**Results for point defects in crystals that contain arsenic: defect formation energy, outward shift of the neighbours and maximum shift of a host atom**

Calculations were carried out with MACE at the MACE-MPA-0+D3(BJ) level for 10 point defects in crystals that contain arsenic. The defect formation energy, outward shift of the neighbours and maximum shift of a host atom obtained are listed below.

```
crystal       crystal structure                                                                  defect  defect formation energy (eV)  mean outward shift of neighbours (Å)  max. shift of a host atom (Å)
Al5AsP4                     R3m                              Al vacancy (site 3 of 5), cell of 29 atoms                          3.97                                 -0.31                          0.739
Al2Ga3AsP4                 Imm2                     Ga vacancy (next to 2 As and 2 P), cell of 29 atoms                          2.78                                 -0.29                          0.479
CdSnAs2                   I-42d                                            Cd vacancy, cell of 31 atoms                          0.98                                 -0.38                          0.402
Li3AsO4                  Pmn2_1                               O vacancy (site 1 of 3), cell of 31 atoms                          3.62                                 -0.21                          0.378
AlGaSbAs                    R3m  Ga vacancy, +0.8% biaxial strain in the (0001) plane, cell of 27 atoms                          1.89                                 -0.32                          0.358
Al3Ga3SbAs5                P3m1                              Ga vacancy (site 3 of 3), cell of 35 atoms                          3.18                                 -0.25                          0.334
GaAs                zinc blende                                            Ga vacancy, cell of 31 atoms                          2.25                                 -0.29                          0.285
Al3In2Sb3As2                 Cm                      As-on-In antisite (next to 4 Sb), cell of 30 atoms                          0.88                                 -0.06                          0.171
Ga4In3As7                   R3m                       Ga-on-In antisite (site 2 of 3), cell of 42 atoms                         -0.37                                 -0.13                          0.158
Ga5Sb2As2P                  R3m                       As-on-Sb antisite (site 1 of 2), cell of 30 atoms                         -0.58                                 -0.14                          0.148
```

The extremes of the maximum shift of a host atom are given by the Al vacancy in Al5AsP4 with 0.739 Å at the upper end and by the As-on-Sb antisite in Ga5Sb2As2P with 0.148 Å at the lower end. The defect formation energy and the maximum shift of a host atom are found to rise together in most cases. Not every pair fits. For the Ga vacancy in Al3Ga3SbAs5 the defect formation energy is 3.18 eV and the maximum shift of a host atom is 0.334 Å. For the Cd vacancy in CdSnAs2 they are 0.98 eV and 0.402 Å. The maximum shift of a host atom of the Ga vacancy in Al3Ga3SbAs5 is smaller, although its defect formation energy is higher. When the crystals are divided according to whether they contain phosphorus, mean maximum shifts of a host atom of 0.455 Å (for the 3 that do) and 0.298 Å (for the others) are found.

All defects are neutral. Their energies are given for atoms exchanged with the pure elements.